We calculated the formation energy, density and volume per atom of 7 crystals that contain nickel with PBE. The calculations were run in GPAW 26.7.0, and the results are collected in the table below.

```
crystal     structure  formation energy (eV/atom)  density (g/cm³)  volume per atom (Å³)
TiNiSi4          Amm2                       −0.20             4.46                 13.58
LiTiNiCu         P4mm                       −0.12             5.40                 13.61
ZrNiCu          P-62m                       −0.34             7.82                 15.10
FeCoNi           I4mm                        0.00             8.52                 11.27
LaCeNi5Cu5       Amm2                       −0.26             8.33                 14.79
Fe2NiPdB2        Fmm2                       −0.12             8.38                  9.86
VNi2             Immm                       −0.25             8.11                 11.48
```

The volume per atom and the formation energy tend to run in opposite directions here. Where the volume per atom is larger, the formation energy is mostly lower. LiTiNiCu and VNi2 show an exception. The volume per atom is larger for LiTiNiCu (13.61 Å³, against 11.48 Å³ for VNi2), yet the formation energy of LiTiNiCu is higher: −0.12 eV/atom against −0.25 eV/atom. Of the crystals listed, FeCoNi has the highest formation energy, at 0.00 eV/atom, and ZrNiCu has the lowest formation energy, at −0.34 eV/atom. Averaged over the 3 crystals that contain copper, the formation energy is −0.24 eV/atom, compared with −0.14 eV/atom for the rest.